### Volume per atom, formation energy and density of states near the Fermi level of crystals that contain copper: calculated values

The table below gives the volume per atom, formation energy and density of states near the Fermi level of 8 crystals that contain copper, calculated with r2SCAN in the unnamed code.

```
crystal	volume per atom (Å³)	formation energy (eV/atom)	DOS within 0.2 eV of the Fermi level (states/eV per atom)
InCu7 (Fm-3m)	12.690	0.04	0.23
Mg6CuSb (Amm2)	21.267	-0.02	0.27
ThCu2Ge2 (I4/mmm)	17.541	-0.52	0.31
MnTlCuN2 (P-4m2)	16.459	0.22	0.35
NiCu3 (P6_3/mmc)	11.146	0.04	0.46
Al2Ni5Cu (I4/mmm)	11.064	-0.40	0.71
Cu3Ir (P6_3/mmc)	12.251	0.15	0.89
Ni6Cu2C (Fm-3m)	10.242	0.04	0.95
```

The largest volume per atom belongs to Mg6CuSb (21.267 Å³), and the smallest volume per atom to Ni6Cu2C (10.242 Å³). There is a general tendency for the volume per atom to be smaller where the density of states near the Fermi level is higher.

An exception can be seen in ThCu2Ge2, whose density of states near the Fermi level (0.31 states/eV per atom) is higher than that of InCu7 (0.23 states/eV per atom), while its volume per atom (17.541 Å³) is larger than that of InCu7 (12.690 Å³). The mean volume per atom is 10.817 Å³ for the 3 crystals that contain nickel, against 16.042 Å³ for the rest.